Calculated density and volume per atom for crystals of space group Fm-3m

For 16 crystals of space group Fm-3m, density and volume per atom were calculated with CHGNet 0.3.0, using the chgnet package. The table gives the results. Mean atomic masses come from the formulas, not from the calculations.

| crystal | density (g/cm³) | mean atomic mass (u) | volume per atom (Å³) |
|---|---|---|---|
| Cs2PtI6 | 5.03 | 135.81 | 44.9 |
| Cs3Rb | 1.90 | 121.05 | 106.0 |
| Cs2AuPdF6 | 6.15 | 68.32 | 18.4 |
| BaSrHf2O6 | 7.74 | 67.79 | 14.5 |
| Cs2SnCl6 | 3.14 | 66.36 | 35.1 |
| Rb2PtCl6 | 3.66 | 64.30 | 29.2 |
| ReWO6 | 6.88 | 58.26 | 14.1 |
| Ba2YNbO6 | 5.84 | 55.25 | 15.7 |
| La2CoSnO6 | 7.00 | 55.15 | 13.1 |
| Cs2KInF6 | 4.21 | 53.37 | 21.0 |
| BaSrZr2O6 | 5.53 | 50.34 | 15.1 |
| Cr6Cu2CN | 7.03 | 46.51 | 11.0 |
| BaSrTi2O6 | 5.45 | 41.67 | 12.7 |
| K2NaRhF6 | 3.43 | 31.81 | 15.4 |
| Ca6TiO8 | 3.22 | 27.76 | 14.3 |
| Na2NiF6 | 3.27 | 24.30 | 12.3 |

Crystals with a larger volume per atom mostly have a higher mean atomic mass as well. The tendency does not always hold. For Cs2KInF6, the volume per atom is larger than for BaSrHf2O6 (21.0 Å³ against 14.5 Å³), and still its mean atomic mass is lower (53.37 u against 67.79 u). The volume per atom ranges from 11.0 Å³ for Cr6Cu2CN to 106.0 Å³ for Cs3Rb. No steady trend in volume per atom appears down the group: BaSrTi2O6 12.7 Å³, BaSrZr2O6 15.1 Å³, BaSrHf2O6 14.5 Å³. Whether every one of these crystals can be made is not shown by such calculations. Some are known only on paper.